Calculated distance to the site's neighbours and substitution energy of aluminium-doped crystals that contain tin

We report here the distance to the site's neighbours and substitution energy of 8 aluminium-doped crystals that contain tin, as calculated at the r2SCAN level in the unnamed code.

<table>
<tr><th>crystal</th><th>crystal structure</th><th>defect</th><th>mean distance to neighbours (Å)</th><th>substitution energy (eV)</th></tr>
<tr><td>Cd2SnO4</td><td>Pbam</td><td>Al-doped, cell of 28 atoms</td><td>1.96</td><td>-1.029</td></tr>
<tr><td>SiGe6Sn</td><td>P3m1</td><td>Al-doped, cell of 32 atoms</td><td>2.46</td><td>-0.326</td></tr>
<tr><td>Cd3Cu2Sn3O8</td><td>C2</td><td>Al-doped, cell of 32 atoms</td><td>1.80</td><td>-2.370</td></tr>
<tr><td>SiGe4Sn3</td><td>P-43m</td><td>Al-doped, cell of 32 atoms</td><td>2.49</td><td>-0.024</td></tr>
<tr><td>SnP</td><td>rock salt</td><td>Al-doped, cell of 32 atoms</td><td>2.64</td><td>-0.517</td></tr>
<tr><td>Si9Sn</td><td>R3m</td><td>Al-doped, cell of 40 atoms</td><td>2.42</td><td>-0.292</td></tr>
<tr><td>Ni4CuAuSn2</td><td>R-3m</td><td>Al-doped, cell of 32 atoms</td><td>2.73</td><td>-0.937</td></tr>
<tr><td>PtSn2</td><td>fluorite</td><td>Al-doped, cell of 24 atoms</td><td>2.69</td><td>-0.759</td></tr>
</table>

At -0.024 eV, the substitution energy of Al-doped SiGe4Sn3 is the highest in the set. The lowest value, -2.370 eV, belongs to Al-doped Cd3Cu2Sn3O8. The data show no consistent trend linking the substitution energy to the distance to the site's neighbours. The mean substitution energy is -0.214 eV for the 3 crystals that contain silicon and -1.122 eV for those that do not. Defect energies refer to neutral defects and to atoms exchanged with the pure elements.